# The volume per atom and density of crystals of two elements

The following table holds results for 18 crystals of two elements, namely their volume per atom and density. These were computed with LDA in the unnamed code.

| crystal | structure | volume per atom (Å³) | density (g/cm³) |
|---|---|---|---|
| Ba3Sn | Cu3Au type | 38.0 | 5.80 |
| MgTe | wurtzite | 32.3 | 3.90 |
| TaN | P-62m | 11.0 | 14.71 |
| CdAg | CsCl type | 17.4 | 10.51 |
| BaF2 | fluorite | 18.4 | 5.27 |
| Ga2O3 | Cmc2_1 | 11.7 | 5.32 |
| CaC2 | R-3m | 15.8 | 2.24 |
| In3Se | Cu3Au type | 24.5 | 7.17 |
| Cu3N | ReO3 type | 12.9 | 6.61 |
| BeSe | zinc blende | 16.4 | 4.45 |
| ZrPt3 | Cu3Au type | 15.7 | 17.93 |
| MgF2 | Pa-3 | 9.6 | 3.58 |
| FeSi2 | P4/mmm | 11.8 | 5.23 |
| La2O3 | P-62m | 21.9 | 4.94 |
| MoS2 | R3m | 16.9 | 5.24 |
| SnS2 | CdI2 type | 21.7 | 4.66 |
| ZrGe | Pnma | 17.9 | 7.59 |
| AlN | P1 | 10.2 | 3.33 |

In this table, the density and the volume per atom show no clear relation to each other. In units of u and Å³, the mean atomic mass over the volume per atom gives the density up to a factor of 1.6605, which turns the value into g/cm³. Among the crystals, 3 contain nitrogen. Their mean volume per atom is 11.4 Å³, compared with 19.3 Å³ for the remaining ones. Looking at the volume per atom column, Ba3Sn comes out on top with 38.0 Å³ and MgF2 at the bottom with 9.6 Å³.

The densities here are likely slightly too high, since LDA usually gives volumes slightly smaller than measured.